# Calculated minimum direct gaps of crystals of space group Pmm2

For 10 crystals of space group Pmm2 we calculated the minimum direct gaps with PBE in VASP 6.6.1. The values are set out in the following table. The geometries used here are those obtained from an earlier relaxation with LDA. Unlike the other columns, the mean atomic mass is fixed by the formula and not calculated.

| crystal | mean atomic mass (u) | minimum direct gap (eV) |
|---|---|---|
| ZrTiPb2O6 | 64.9 | 2.27 |
| HfTiPb2O6 | 73.7 | 2.32 |
| NbAlPb2O6 | 63.0 | 1.36 |
| Ta2O5 | 63.1 | 2.78 |
| Cs2CdPbBr6 | 106.5 | 1.93 |
| Ta3SbO10 | 58.9 | 2.21 |
| TiSnPb2O6 | 67.7 | 2.47 |
| ScNbPb2O6 | 64.8 | 2.29 |
| Cs2ZnPbBr6 | 101.8 | 2.03 |
| LaNbPb2O6 | 74.2 | 2.02 |

Comparing minimum direct gap with mean atomic mass across the table shows no obvious pattern. The largest minimum direct gap belongs to Ta2O5 (2.78 eV) and the smallest to NbAlPb2O6 (1.36 eV). For the 3 entries that contain niobium, the mean minimum direct gap is 1.89 eV. The remaining entries have a mean of 2.29 eV.